Crystals that contain silicon: volume per atom and Drude plasma energy

Listed are 8 crystals that contain silicon and their volume per atom and Drude plasma energy. The calculations used PBEsol and were carried out in the unnamed plane-wave code.

| crystal | structure | volume per atom (Å³) | Drude plasma energy (eV) |
|---|---|---|---|
| Mo2SiGe | Heusler | 14.272 | 7.8 |
| HfTiSi4 | F222 | 14.820 | 5.4 |
| Zr3Si | Cu3Au type | 19.284 | 4.9 |
| TaSiGe | F222 | 15.147 | 4.1 |
| WMoSiC | P3m1 | 12.346 | 4.0 |
| HfTiSi | P4/nmm | 16.732 | 3.9 |
| WMoSiGe | Pmm2 | 15.098 | 3.4 |
| WMoSi4 | P4/mmm | 13.313 | 2.6 |

Between the Drude plasma energy and the volume per atom, this table shows no clear connection. The volume per atom ranges from 12.346 Å³ for WMoSiC to 19.284 Å³ for Zr3Si.